We calculated distance to the site's neighbours and change in volume per atom for 19 point defects in crystals that contain aluminium. The method was PET-OMAD-S, and the program was UPET.

| crystal | crystal structure | defect | mean distance to neighbours (Å) | change in volume (%) |
|---|---|---|---|---|
| AlGa2As2P | Pm | N-doped, cell of 24 atoms | 2.06 | -4.6 |
| AlIn4Sb2P3 | R3m | Si-doped, cell of 30 atoms | 2.47 | -1.6 |
| TiNbAl6 | C2/m | 16.7% Zn | 2.79 | -1.0 |
| Al2Ni | CdI2 type | Zn-doped, cell of 27 atoms | 2.53 | -0.5 |
| SrAl2Si2 | P-3m1 | Zn-doped, cell of 30 atoms | 2.54 | -0.2 |
| NbAlRu2 | Heusler | Ga-doped, cell of 32 atoms | 2.66 | 0.0 |
| GaAlSb2 | Pmc2_1 | Ge-doped, cell of 32 atoms | 2.67 | 0.1 |
| Al4PN3 | P3m1 | Ge-doped, cell of 32 atoms | 2.39 | 0.2 |
| AlAuS2 | P6_3/mmc | 12.5% Cd | 2.44 | 0.6 |
| Al2GaAs2P | Cm | Se-doped, cell of 36 atoms | 2.53 | 0.7 |
| AlInSbP | R3m | 25% S | 2.62 | 0.9 |
| AlInP2 | P3m1 | Hg-doped, cell of 36 atoms | 2.53 | 0.9 |
| Al2NiCu | P4/mmm | 12.5% Pt | 2.56 | 1.6 |
| TiAl3 | I4/mmm | 8.33% Hg | 2.84 | 2.0 |
| LiAlO2 | Pna2_1 | Zn-doped, cell of 32 atoms | 1.99 | 2.2 |
| ScAlN2 | R-3m | Sn-doped, cell of 28 atoms | 2.17 | 2.9 |
| AlCu | C2/m | 20% Zn | 2.62 | 3.0 |
| AlBAs2 | R3m | Si-doped, cell of 28 atoms | 2.43 | 3.1 |
| AlGa2InAs4 | P3m1 | 25% Sn | 2.66 | 3.6 |

Knowing the change in volume per atom of a crystal here says little about its distance to the site's neighbours. The largest change in volume per atom belongs to AlGa2InAs4 with 25% Sn. The smallest belongs to N-doped AlGa2As2P.